## Mean nearest-neighbour distance and surface energy for a set of films with (010) faces

The following table covers 17 films with (010) faces. The mean nearest-neighbour distance and surface energy given there were calculated in UPET 0.3.1 with PET-OMat-S.

| crystal | crystal structure | film | mean nearest-neighbour distance (Å) | surface energy (J/m²) |
|---|---|---|---|---|
| ZrTiO4(010) | Pc | 9.9 Å | 1.91 | 0.624 |
| GaIn2AsN2(010) | Imm2 | 7.5 Å | 2.15 | 0.771 |
| Zn2BeTeS2(010) | Imm2 | 3.9 Å | 2.23 | 0.257 |
| Ba2PdO3(010) | Immm | 6.2 Å | 2.26 | 0.859 |
| ZrHfCo4Si4(010) | C2/m | 3.7 Å | 2.32 | 2.254 |
| NiPtSi2(010) | Pmn2_1 | 5.4 Å | 2.33 | 1.591 |
| HfFeSi(010) | Pnma | 7.9 Å | 2.41 | 2.427 |
| Ga4SbAsP2(010) | Cm | 8.0 Å | 2.42 | 0.534 |
| FeCo(010) | Cmmm | 16.2 Å | 2.43 | 2.302 |
| NiCu2(010) | Immm | 10.6 Å | 2.50 | 1.911 |
| Sc2S3(010) | C2/m | 10.9 Å | 2.50 | 0.447 |
| ZrSi(010) | Pnma | 5.7 Å | 2.56 | 1.767 |
| ZrHfSi2(010) | P2_1/m | 3.8 Å | 2.57 | 1.872 |
| Al2SbAs(010) | Cm | 7.9 Å | 2.60 | 0.394 |
| TiNbGe2(010) | Cmmm | 7.0 Å | 2.64 | 0.909 |
| Hf4ZnSn(010) | C2/m | 3.6 Å | 2.84 | 1.620 |
| SrGa2In2(010) | Imm2 | 7.3 Å | 2.91 | 0.467 |

The mean nearest-neighbour distance does not follow the surface energy in any clear way here. Although the surface energy of NiPtSi2(010) and that of Hf4ZnSn(010) are almost equal, at 1.591 J/m² and 1.620 J/m², their mean nearest-neighbour distance differs clearly: 2.33 Å against 2.84 Å.